The table below lists the change in volume per atom and substitution energy of 12 point defects in crystals that contain gallium, calculated with PBEsol in the unnamed plane-wave code.

```
crystal	crystal structure	defect	change in volume (%)	substitution energy (eV)
YGaO3	Pnma	P-doped, cell of 40 atoms	3.988	7.70
Ga3InAs4	R3m	Si-doped, cell of 48 atoms	-0.324	1.25
GaInSb2	P1	As-doped, cell of 36 atoms	-1.189	-0.20
Ga2SbAs	R3m	P-doped, cell of 28 atoms	-0.813	0.00
ThGa2	I4_1/amd	In-doped, +1.6% biaxial strain in the (001) plane, cell of 30 atoms	0.722	0.78
GaSb	zinc blende	Na-doped, cell of 32 atoms	1.660	1.54
YScGaN3	P3m1	Ca-doped, cell of 24 atoms	2.224	3.22
AlGaIn2Sb4	P3m1	Mg-doped, −2.4% biaxial strain in the (0001) plane, cell of 32 atoms	0.180	-0.28
GaAgSe2	I-42d	Cd-doped, cell of 40 atoms	0.851	0.85
AlGa2In2As5	R3m	Hg-doped, cell of 30 atoms	-0.486	1.02
GaCd2AgTe4	I-42m	Sn-doped, cell of 32 atoms	2.072	0.91
GaAs	wurtzite	Bi-doped, cell of 48 atoms	1.392	1.14
```

On the whole, the change in volume per atom is larger where the substitution energy is higher. The tendency does not hold for Si-doped Ga3InAs4 and Cd-doped GaAgSe2. The substitution energy is 1.25 eV for Si-doped Ga3InAs4 and 0.85 eV for Cd-doped GaAgSe2, but the change in volume per atom of Si-doped Ga3InAs4, -0.324 %, is smaller than the 0.851 % of Cd-doped GaAgSe2. The defect energies refer to neutral defects, with atoms exchanged with the pure elements.